## Calculated mean nearest-neighbour distance, maximum atomic spin moment and degree of spin polarisation near the Fermi level of crystals that contain vanadium

For each of 16 crystals that contain vanadium, the table gives the mean nearest-neighbour distance, maximum atomic spin moment and degree of spin polarisation near the Fermi level as calculated with PBEsol in Quantum ESPRESSO. Calculations of this kind do not show whether all of these crystals can be made. Some of them exist only on paper.

<table>
<tr><th>crystal</th><th>structure</th><th>mean nearest-neighbour distance (Å)</th><th>max. spin moment of an atom (μB)</th><th>degree of spin polarisation (%)</th></tr>
<tr><td>VCl2</td><td>fluorite</td><td>2.64</td><td>2.584</td><td>100</td></tr>
<tr><td>NaVS2</td><td>R-3m</td><td>2.52</td><td>1.684</td><td>99</td></tr>
<tr><td>La2VCrO6</td><td>R-3</td><td>2.05</td><td>2.301</td><td>98</td></tr>
<tr><td>Sr2ZrVO6</td><td>P4/mmm</td><td>2.10</td><td>0.691</td><td>86</td></tr>
<tr><td>SrCaZrVO6</td><td>F-43m</td><td>2.09</td><td>0.692</td><td>83</td></tr>
<tr><td>La2VAlO6</td><td>P4/mmm</td><td>2.05</td><td>1.112</td><td>71</td></tr>
<tr><td>VGaPt2</td><td>Heusler</td><td>2.66</td><td>1.408</td><td>48</td></tr>
<tr><td>HfV</td><td>WC type</td><td>2.84</td><td>0.965</td><td>46</td></tr>
<tr><td>VSn2</td><td>P6_222</td><td>2.85</td><td>0.509</td><td>29</td></tr>
<tr><td>NbVSe4</td><td>Cmmm</td><td>2.45</td><td>0.404</td><td>16</td></tr>
<tr><td>HfVN2</td><td>Imm2</td><td>2.13</td><td>0.368</td><td>16</td></tr>
<tr><td>ZrVN2</td><td>Imm2</td><td>2.13</td><td>0.329</td><td>14</td></tr>
<tr><td>V4Co4N</td><td>Imm2</td><td>2.01</td><td>0.410</td><td>10</td></tr>
<tr><td>V3Se4</td><td>C2/m</td><td>2.46</td><td>1.505</td><td>10</td></tr>
<tr><td>V3Zn</td><td>Cu3Au type</td><td>2.64</td><td>0.088</td><td>2</td></tr>
<tr><td>VFeN2</td><td>P-4m2</td><td>1.84</td><td>0.317</td><td>1</td></tr>
</table>

VCl2 has the largest maximum atomic spin moment in the table, 2.584 μB. The smallest is that of V3Zn, 0.088 μB. Crystals with a larger maximum atomic spin moment tend to have a higher degree of spin polarisation near the Fermi level. Counter to this, V3Se4 combines a larger maximum atomic spin moment than Sr2ZrVO6 (1.505 μB against 0.691 μB) with a lower degree of spin polarisation near the Fermi level (10 % against 86 %). Mean maximum atomic spin moment: 0.356 μB for the 4 crystals that contain nitrogen, 1.162 μB for the rest.